The density of states near the Fermi level, density and mean nearest-neighbour distance of crystals that contain nitrogen from calculation

The following table gives 9 crystals that contain nitrogen together with their density of states near the Fermi level, density and mean nearest-neighbour distance, as obtained from mBEEF calculations run in VASP.

```
crystal    structure  DOS within 0.2 eV of the Fermi level (states/eV per atom)  density (g/cm³)  mean nearest-neighbour distance (Å)
NbN          WC type                                                      0.100             8.30                                 2.22
ZrHfRuN3        P3m1                                                      0.325            10.51                                 2.19
ZrHf2TaN4       P3m1                                                      0.331            12.71                                 2.22
Nb4MoC2N3      P-6m2                                                      0.338             8.28                                 2.20
ZrHfTiN3        P3m1                                                      0.344             9.10                                 2.19
TaNb4C2N3      P-6m2                                                      0.413             9.41                                 2.21
TiTaN         P4/nmm                                                      0.427            10.80                                 2.09
Zr2TiTaN2       Amm2                                                      0.429             8.53                                 2.14
TiNbN2        P4/mmm                                                      0.455             6.97                                 2.15
```

Of all the crystals in the table, TiNbN2 has the highest density of states near the Fermi level, at 0.455 states/eV per atom, and NbN the lowest density of states near the Fermi level, at 0.100 states/eV per atom. A larger mean nearest-neighbour distance and a lower density of states near the Fermi level tend to go together in these crystals, even if not every crystal fits the pattern. Not every pair follows this pattern. Compare TaNb4C2N3 and ZrHfRuN3: TaNb4C2N3 has the larger mean nearest-neighbour distance, 2.21 Å to 2.19 Å, and still its density of states near the Fermi level, 0.413 states/eV per atom, is higher than the 0.325 states/eV per atom of ZrHfRuN3. Averaged over the 4 crystals that contain titanium, the density of states near the Fermi level is 0.414 states/eV per atom. For the remaining crystals the average is 0.301 states/eV per atom.